### Table of band gap and mean nearest-neighbour distance for films with (11-20) faces that contain oxygen

What follows is a table of band gap and mean nearest-neighbour distance for 12 films with (11-20) faces that contain oxygen, computed with VASP at the PBE level.

| crystal | crystal structure | film | band gap (eV) | mean nearest-neighbour distance (Å) |
|---|---|---|---|---|
| Y2Al2SO5(11-20) | – | 11 Å, S at the surface | 3.248 | 1.99 |
| LiAlO2(11-20) | R-3m | 8.4 Å | 3.523 | 1.89 |
| La2ScAlO6(11-20) | R-3 | 5.6 Å | 3.660 | 1.99 |
| AlInCu2O4(11-20) | P-3m1 | 6.2 Å | 0.481 | 1.87 |
| ScGaO3(11-20) | R3c | 7.8 Å | 2.694 | 1.94 |
| LiCoO2(11-20) | P6_3mc | 7.1 Å | 0.000 | 1.89 |
| La3LuO6(11-20) | P3m1 | 7.7 Å | 2.773 | 2.24 |
| ScAlO3(11-20) | R-3 | 7.6 Å | 3.402 | 1.90 |
| ZnCdO2(11-20) | R3m | 3.4 Å | 1.528 | 1.92 |
| Ti5S3O2(11-20) | – | 8 Å, O at the surface | 0.000 | 2.25 |
| CoPdSeO(11-20) | R3m | 6.3 Å | 0.000 | 1.99 |
| AlGaO3(11-20) | R3c | 7.4 Å | 2.145 | 1.86 |

La3LuO6(11-20) and Ti5S3O2(11-20) have nearly the same mean nearest-neighbour distance, 2.24 Å and 2.25 Å, but clearly different band gaps, 2.773 eV and 0.000 eV. There is no evident connection between the mean nearest-neighbour distance and the band gap of the crystals listed here. The 3 crystals that contain scandium have a mean band gap of 3.252 eV, compared with 1.522 eV for the rest.